Point defects in crystals that contain platinum: density of states near the Fermi level and defect formation energy

This table lists the density of states near the Fermi level and defect formation energy of 12 point defects in crystals that contain platinum, as calculated with PBEsol in GPAW 26.7.0.

```
crystal   crystal structure                                               defect  DOS within 0.4 eV of the Fermi level (states/eV per atom)  defect formation energy (eV)
YCdPt                  I4mm                  Pt-on-Cd antisite, cell of 27 atoms                                                       0.38                         -1.01
Ti2AuPt              P4/mmm                     H interstitial, cell of 33 atoms                                                       1.06                         -0.18
VPtSi          half-Heusler                          V vacancy, cell of 23 atoms                                                       0.70                          0.14
CuPtSn2               P-6m2                         Cu vacancy, cell of 31 atoms                                                       0.39                          0.58
NiPtTe2                 R3m                         Pt vacancy, cell of 27 atoms                                                       0.51                          1.14
Al6Cu3Pt               P3m1    Al-on-Cu antisite (site 2 of 3), cell of 30 atoms                                                       0.27                          1.49
PtIr7                  Cmmm           Ir vacancy (site 3 of 4), cell of 31 atoms                                                       1.03                          1.83
PtBi2                  Pa-3                         Bi vacancy, cell of 23 atoms                                                       0.43                          2.22
Al6Pt6W                  Cm           Al vacancy (site 4 of 4), cell of 25 atoms                                                       0.41                          2.44
Pt3Se4S2               C2/m                     S interstitial, cell of 28 atoms                                                       0.28                          2.73
PtRuO4                 Cmmm  O vacancy (next to 1 Pt and 2 Ru), cell of 23 atoms                                                       0.53                          2.84
PtIrMo6                Pm-3                         Ir vacancy, cell of 31 atoms                                                       0.99                          3.30
```

With 3.30 eV, the Ir vacancy in PtIrMo6 has the highest defect formation energy listed, while the Pt-on-Cd antisite in YCdPt has the lowest at -1.01 eV. For this set of crystals, density of states near the Fermi level and defect formation energy vary without any clear connection.

Defect energies refer to neutral defects and to atoms exchanged with the pure elements.